# Density of states near the Fermi level and maximum atomic spin moment of point defects in crystals that contain titanium

For 6 point defects in crystals that contain titanium, we calculated the density of states near the Fermi level and maximum atomic spin moment with LAK, using VASP. The results are collected in the table below. Prior to these calculations, the structures were relaxed with PBEsol.

| crystal | crystal structure | defect | DOS within 0.4 eV of the Fermi level (states/eV per atom) | max. spin moment of an atom (μB) |
|---|---|---|---|---|
| HfTiV2O8 | Pm | 12.5% Cl | 0.1 | 1.65 |
| Sr2TiRuO6 | I4/m | 8.33% F | 0.2 | 1.32 |
| NaTiBrN | R3m | 14.3% S | 0.2 | 0.59 |
| ZrTi3Cr2N6 | P2/m | 16.7% C | 0.3 | 2.48 |
| Ti2NbMoN4 | P3m1 | Nb-on-Ti antisite (site 1 of 2), cell of 32 atoms | 0.4 | 0.40 |
| TiZnPd2 | P4/mmm | 25% Mn | 0.5 | 4.16 |

Of all entries, TiZnPd2 with 25% Mn shows the largest maximum atomic spin moment and the Nb-on-Ti antisite in Ti2NbMoN4 the smallest, at 4.16 μB and 0.40 μB respectively. Within this table, the density of states near the Fermi level and the maximum atomic spin moment show no clear relation. The 3 crystals that contain nitrogen have a mean maximum atomic spin moment of 1.16 μB, the others one of 2.38 μB.